The table below lists the band gap, formation energy and mean nearest-neighbour distance of 11 crystals that contain tellurium, which we calculate with WC in GPAW 26.7.0.

| crystal | band gap (eV) | formation energy (eV/atom) | mean nearest-neighbour distance (Å) |
|---|---|---|---|
| CdPbTe2 (Pmn2_1) | 0.000 | -0.280 | 3.0147 |
| SnPbTe2 (P4/mmm) | 0.000 | -0.323 | 3.1799 |
| PdTe (NiAs type) | 0.000 | -0.382 | 2.7824 |
| Pb3Te2Se (I4/mmm) | 0.254 | -0.404 | 3.1035 |
| Cd2TeS (Pmn2_1) | 0.314 | -0.482 | 2.5902 |
| Na2Cu2TeSe (P4mm) | 0.178 | -0.522 | 2.7253 |
| Ga2TeS2 (I4_1md) | 1.961 | -0.563 | 2.3603 |
| RbBiTe2 (R-3m) | 1.013 | -0.591 | 3.2606 |
| BaBeTe2 (R-3m) | 0.514 | -0.621 | 2.9619 |
| BaHgTe2 (R-3m) | 0.228 | -0.767 | 3.1838 |
| Sr3TeO2 (P-3m1) | 0.340 | -2.223 | 2.7434 |

- The table shows a tendency for formation energy to fall where band gap rises.
- The tendency does not hold for Ga2TeS2 and BaHgTe2. With 1.961 eV against 0.228 eV, Ga2TeS2 has the larger band gap, yet its formation energy (-0.563 eV/atom) is higher than that of BaHgTe2 (-0.767 eV/atom).
- Pb3Te2Se and Na2Cu2TeSe likewise go against it. With 0.254 eV, Pb3Te2Se has a larger band gap than Na2Cu2TeSe with 0.178 eV, yet the formation energy of Pb3Te2Se (-0.404 eV/atom) is higher than that of Na2Cu2TeSe (-0.522 eV/atom).

WC usually gives band gaps that are smaller than the measured values.